**Table of defect formation energy, maximum shift of a host atom, maximum gap near the Fermi level and outward shift of the neighbours for scandium vacancies in crystals that contain nitrogen**

The table below lists the defect formation energy, maximum shift of a host atom, maximum gap near the Fermi level and outward shift of the neighbours of 7 scandium vacancies in crystals that contain nitrogen, all calculated with r2SCAN in the unnamed code.

| crystal | crystal structure | defect | defect formation energy (eV) | max. shift of a host atom (Å) | max. gap near the Fermi level (eV) | mean outward shift of neighbours (Å) |
|---|---|---|---|---|---|---|
| Sc2InN3 | P-3m1 | Sc vacancy, +3% biaxial strain in the (0001) plane, cell of 23 atoms | 10.0 | 0.150 | 1.87 | 0.144 |
| Sc6InN7 | C2/m | Sc vacancy (site 3 of 3), cell of 41 atoms | 10.2 | 0.158 | 1.18 | 0.151 |
| Sc2GaInN4 | P3m1 | Sc vacancy (site 2 of 2), cell of 31 atoms | 10.5 | 0.368 | 0.42 | 0.198 |
| YSc4N5 | C2/m | Sc vacancy (site 2 of 2), cell of 49 atoms | 9.9 | 0.220 | 0.73 | 0.175 |
| Sc3Al2GaN6 | R3 | Sc vacancy, cell of 23 atoms | 10.1 | 0.161 | 1.48 | 0.021 |
| Sc3Ga2InN6 | Cm | Sc vacancy (site 2 of 3), cell of 23 atoms | 9.1 | 0.212 | 1.40 | 0.127 |
| Sc3InN4 | R-3m | Sc vacancy (site 1 of 2), cell of 31 atoms | 10.4 | 0.138 | 1.47 | 0.137 |

A larger maximum gap near the Fermi level mostly comes with a smaller maximum shift of a host atom. The trend does not hold for the Sc vacancy in Sc2InN3 and the Sc vacancy in Sc3InN4. With 1.87 eV against 1.47 eV, the Sc vacancy in Sc2InN3 is the one whose maximum gap near the Fermi level is larger, but its maximum shift of a host atom is larger (0.150 Å against 0.138 Å). The Sc vacancy in Sc2GaInN4 has the largest maximum shift of a host atom in the table, at 0.368 Å, and the Sc vacancy in Sc3InN4 the smallest, at 0.138 Å.

The defect energies are for neutral defects, with atoms exchanged with the pure elements.